Carbon-doped crystals that contain phosphorus compared by distance to the site's neighbours and density of states near the Fermi level

For 6 carbon-doped crystals that contain phosphorus, the distance to the site's neighbours and density of states near the Fermi level were calculated with PBE, using VASP 6.6.1, and the results are collected in the following table.

```
crystal    crystal structure                                                             defect  mean distance to neighbours (Å)  DOS within 0.4 eV of the Fermi level (states/eV per atom)
Li2Fe2AsP               P4mm                                          C-doped, cell of 24 atoms                           1.8775                                                       0.51
MoP                  WC type                                          C-doped, cell of 36 atoms                           2.3511                                                       0.43
Ir2P            antifluorite                                          C-doped, cell of 24 atoms                           2.3368                                                       0.37
InBP2                    R3m  C-doped, −1% biaxial strain in the (0001) plane, cell of 28 atoms                           1.6719                                                       0.18
In3AsPN                 P3m1                                          C-doped, cell of 24 atoms                           2.3019                                                       0.15
Ga2PN                   P3m1                                          C-doped, cell of 36 atoms                           2.0456                                                       0.10
```

No clear relation between the density of states near the Fermi level and the distance to the site's neighbours is evident in this table. Of the crystals listed, C-doped MoP has the largest distance to the site's neighbours, at 2.3511 Å, and C-doped InBP2 the smallest distance to the site's neighbours, at 1.6719 Å.